The table below holds the maximum zone-centre phonon frequency without LO shift and formation energy of 11 crystals of three elements, obtained from PET-MAD-S 1.6+D3(BJ) calculations performed in UPET.

```
crystal           max. phonon at Γ, no LO shift (cm⁻¹)  formation energy (eV/atom)
PaRbF6 (Cmme)                                    561.8                     -3.8364
NbInF8 (Amm2)                                    715.7                     -3.0868
Ca2NF (P-3m1)                                    539.6                     -2.2406
Hf4SeS7 (P3m1)                                   328.5                     -1.8561
HfTiBr8 (P2)                                     343.4                     -1.6827
MgPbSe2 (P3m1)                                   280.7                     -0.9054
AuBiCl4 (Cmmm)                                   286.5                     -0.7640
Al5InP6 (C222)                                   448.3                     -0.6498
HgIBr (P-4m2)                                    145.4                     -0.6397
Al3Ga5Te8 (P3m1)                                 393.3                     -0.4447
Hg7Se3S4 (R3m)                                   273.1                     -0.2509
```

In most cases, the formation energy is lower where the maximum zone-centre phonon frequency without LO shift is higher. Al3Ga5Te8 departs from this trend: its maximum zone-centre phonon frequency without LO shift of 393.3 cm⁻¹ exceeds the 280.7 cm⁻¹ of MgPbSe2, yet its formation energy of -0.4447 eV/atom is higher than the -0.9054 eV/atom of MgPbSe2.